Here we list minimum direct gap, ionisation energy and electron affinity for 15 films that contain aluminium. The calculations used HSE06@PBE and were run in GPAW 26.7.0. Before these calculations, all structures had been relaxed with PBE.

| crystal | crystal structure | film | minimum direct gap (eV) | ionisation energy (eV) | electron affinity (eV) |
|---|---|---|---|---|---|
| AlGa3As2P2(010) | Cm | 6.0 Å | 1.213 | 5.7 | 4.656 |
| Al3As2P(010) | Imm2 | 12.0 Å | 2.252 | 5.8 | 4.081 |
| AlBAs2(11-20) | R3m | 16.7 Å | 1.405 | 5.0 | 4.079 |
| Al2InN3(11-20) | P3m1 | 8.1 Å | 2.135 | 6.0 | 3.901 |
| AlGa2Sb2As(100) | Imm2 | 4.3 Å | 1.366 | 5.3 | 3.891 |
| Al2SbAs(11-20) | R3m | 8.5 Å | 1.925 | 5.4 | 3.868 |
| AlGaInP3(010) | Cm | 8.0 Å | 2.322 | 5.9 | 3.760 |
| Ga3AlN4(010) | Cm | 8.0 Å | 3.052 | 6.6 | 3.567 |
| Al2GaAsN2(100) | P2_1 | 15.5 Å | 2.684 | 6.0 | 3.509 |
| AlGa4P5(100) | Imm2 | 3.9 Å | 2.712 | 6.2 | 3.465 |
| Al2GaAs3(100) | I-4m2 | 4.1 Å | 2.492 | 5.9 | 3.432 |
| Al3B3PN5(11-20) | – | 9 Å, P at the surface | 3.070 | 6.1 | 3.272 |
| KAlF4(100) | I-4m2 | 14.6 Å | 8.378 | 10.8 | 2.403 |
| AlBN2(11-20) | – | 7 Å, N at the surface | 3.676 | 5.8 | 2.174 |
| YAlGaN3(100) | P2_1 | 15.3 Å | 3.046 | 4.6 | 1.565 |

As a rule of thumb, a larger electron affinity comes with a smaller minimum direct gap in this table. Some crystals do not follow it. Al3As2P(010) is an exception. Its electron affinity is larger than that of AlGa2Sb2As(100) (4.081 eV against 3.891 eV). Yet its minimum direct gap is larger: 2.252 eV against 1.366 eV.